Elastic constant C13 and Young's modulus across crystals of space group P3m1

Below are elastic constant C13 and Young's modulus of 12 crystals of space group P3m1. All values come from MACE-MPA-0 calculations in MACE.

| crystal | C13 (GPa) | Young's modulus (GPa) |
|---|---|---|
| FeMoAsP | 162.9 | 237.8 |
| Ni2Ru5Si2Ge2 | 144.7 | 95.9 |
| GaB3As4 | 86.0 | 116.2 |
| Co3Cu2Pd | 81.6 | 203.1 |
| CaZn3O4 | 79.1 | 64.6 |
| LaCeO3 | 71.5 | 75.6 |
| Si5Pb | 48.2 | 77.3 |
| GaIn2As2N | 39.0 | 69.8 |
| ZrHfTiSe6 | 34.2 | 102.8 |
| Zn2Cd4Se5S | 29.8 | 44.0 |
| AlGa2Sb2As | 28.4 | 68.5 |
| InAuSe2 | 11.6 | 12.4 |

The Young's modulus is highest for FeMoAsP, at 237.8 GPa, and lowest for InAuSe2, at 12.4 GPa. The elastic constant C13 and the Young's modulus largely follow each other: a higher elastic constant C13 usually comes with a higher Young's modulus. One exception is CaZn3O4 compared with ZrHfTiSe6: its elastic constant C13 is higher (79.1 GPa against 34.2 GPa), but its Young's modulus is lower (64.6 GPa against 102.8 GPa). The 3 crystals that contain selenium have a mean Young's modulus of 53.1 GPa, the others one of 112.1 GPa.